## Calculated outward shift of the neighbours, gap between filled and empty levels and maximum shift of a host atom of point defects in crystals that contain oxygen

Below are 13 point defects in crystals that contain oxygen with their outward shift of the neighbours, gap between filled and empty levels and maximum shift of a host atom. I computed every value in GPAW 26.7.0 at the PBEsol level.

| crystal | crystal structure | defect | mean outward shift of neighbours (Å) | gap between filled and empty levels (eV) | max. shift of a host atom (Å) |
|---|---|---|---|---|---|
| AlHO2 | – | O vacancy (3-fold site), sheet, cell of 31 atoms | -1.03 | 4.6 | 1.037 |
| SrWO4 | I4_1/a | W vacancy, cell of 23 atoms | -0.50 | 1.7 | 0.546 |
| Cu2O | R-3m | O vacancy, cell of 23 atoms | -0.26 | 1.3 | 0.403 |
| KCu3O2 | R-3m | O vacancy, cell of 23 atoms | -0.25 | 1.2 | 0.652 |
| GeO2 | P3_221 | Ge vacancy, cell of 26 atoms | -0.22 | 0.3 | 0.647 |
| WO3 | P4/nmm | W vacancy, cell of 31 atoms | -0.11 | 0.0 | 0.869 |
| Al4Bi2O9 | Pbam | O vacancy (site 3 of 4), cell of 29 atoms | -0.05 | 1.5 | 0.413 |
| WMoO6 | P4cc | W vacancy, cell of 31 atoms | -0.01 | 0.0 | 0.197 |
| W3MoO12 | P4mm | Mo-on-W antisite (site 3 of 3), cell of 32 atoms | -0.01 | 0.1 | 0.017 |
| La2Sn2O7 | Fd-3m | O vacancy (next to 4 La), cell of 43 atoms | 0.00 | 0.0 | 0.034 |
| TaNb2VO10 | P-4 | Ta-on-Nb antisite, cell of 28 atoms | 0.01 | 2.1 | 0.025 |
| TaNbO5 | Pmc2_1 | Ta-on-Nb antisite, cell of 28 atoms | 0.01 | 2.8 | 0.024 |
| ZrHf2TiO8 | P-42m | Hf vacancy, cell of 23 atoms | 0.24 | 0.0 | 0.296 |

- In this table the Hf vacancy in ZrHf2TiO8 reaches the largest outward shift of the neighbours, 0.24 Å, while the O vacancy in AlHO2 has the smallest outward shift of the neighbours, -1.03 Å.
- As a rule, the maximum shift of a host atom is smaller where the outward shift of the neighbours is larger, though not in every case.
- This does not hold for the Hf vacancy in ZrHf2TiO8 and the Mo-on-W antisite in W3MoO12: the Hf vacancy in ZrHf2TiO8 has the larger outward shift of the neighbours of the two, 0.24 Å against -0.01 Å, and still the larger maximum shift of a host atom, 0.296 Å against 0.017 Å.